A table of lattice parameter a and band gap for crystals of space group P-43m that contain tellurium

To get a feel for how such data can be read, we start from a table of 13 crystals of space group P-43m that contain tellurium. Their lattice parameter a and band gap were calculated with PBEsol in VASP 6.6.1.

\begin{tabular}{lrr}
\hline
crystal & a (Å) & band gap (eV) \\
\hline
BeHg3Te4 & 6.2816 & 0.16 \\
Hg4Te3Se & 6.4263 & 0.00 \\
Cd3PbTe4 & 6.6776 & 0.43 \\
Hg3PbTe4 & 6.6978 & 0.00 \\
Zn4TeO3 & 4.9358 & 0.00 \\
Mg3ZnTe4 & 6.3493 & 1.84 \\
Mg3Ag2Te4 & 6.4788 & 0.82 \\
ScCoTe & 6.1216 & 0.00 \\
Cs4SnTe4 & 7.6051 & 1.24 \\
ZnBe3Te4 & 5.7302 & 1.80 \\
ZnCd3Te4 & 6.3852 & 0.75 \\
Zn3HgTe4 & 6.1784 & 0.64 \\
Zn3PbTe4 & 6.3617 & 0.00 \\
\hline
\end{tabular}

If we compare the band gap with the lattice parameter a, no clear pattern appears in these data.

With PBEsol, the calculated band gaps are usually somewhat below the measured ones.